**Density of states near the Fermi level, layer spacing, mean nearest-neighbour distance and energy above the bulk: calculated values for sheets that contain tellurium**

For 17 sheets that contain tellurium, the density of states near the Fermi level, layer spacing, mean nearest-neighbour distance and energy above the bulk were calculated with LDA in SIESTA. The results are listed in the table below.

| crystal | form | DOS within 0.2 eV of the Fermi level (states/eV per atom) | layer spacing (Å) | mean nearest-neighbour distance (Å) | energy above the bulk (J/m²) |
|---|---|---|---|---|---|
| GaIn2Te4 | 2 layers | 0.47 | 14.16 | 2.768 | 0.284 |
| TiGePTe2 | 2 layers | 0.44 | 9.94 | 2.647 | 0.388 |
| MoTe2 | 2 layers | 0.29 | 6.75 | 2.731 | 0.334 |
| NbWTe4 | 4 layers | 0.40 | 6.66 | 2.758 | 0.437 |
| NiTe | 3 layers | 0.68 | 6.56 | 2.473 | 0.643 |
| HfTe2 | 3 layers | 0.27 | 6.54 | 2.845 | 0.368 |
| PtTe | 3 layers | 0.48 | 6.53 | 2.613 | 0.667 |
| Pt2TeS | 2 layers | 0.52 | 6.40 | 2.463 | 0.664 |
| ZrTeSe | 4 layers | 0.24 | 6.32 | 2.735 | 0.299 |
| HfTiTe2Se2 | 2 layers | 0.27 | 6.30 | 2.632 | 0.357 |
| GeTeSe | 2 layers | 0.67 | 6.23 | 2.677 | 0.381 |
| HfTeSe | 4 layers | 0.21 | 6.21 | 2.707 | 0.341 |
| HfPtTe2Se2 | 2 layers | 0.28 | 6.17 | 2.608 | 0.383 |
| TiPtTe2Se2 | 2 layers | 0.27 | 5.99 | 2.544 | 0.376 |
| Sn2TeSeS2 | 2 layers | 0.14 | 5.87 | 2.663 | 0.313 |
| Ni2TeSe | 3 layers | 1.00 | 5.56 | 2.387 | 0.770 |
| Cu2TeS | 3 layers | 0.60 | 5.48 | 2.360 | 0.717 |

Ni2TeSe has the highest density of states near the Fermi level in the table (1.00 states/eV per atom). The lowest density of states near the Fermi level is found for Sn2TeSeS2 (0.14 states/eV per atom). As a rule, a higher density of states near the Fermi level goes with a higher energy above the bulk, though not in every case. Compare GaIn2Te4 (density of states near the Fermi level 0.47 states/eV per atom, energy above the bulk 0.284 J/m²) with HfTe2 (density of states near the Fermi level 0.27 states/eV per atom, energy above the bulk 0.368 J/m²). The density of states near the Fermi level is higher for GaIn2Te4, but the energy above the bulk is lower, contrary to the tendency. Averaged over the 4 crystals that contain hafnium, the density of states near the Fermi level is 0.26 states/eV per atom, compared with 0.48 states/eV per atom for the rest.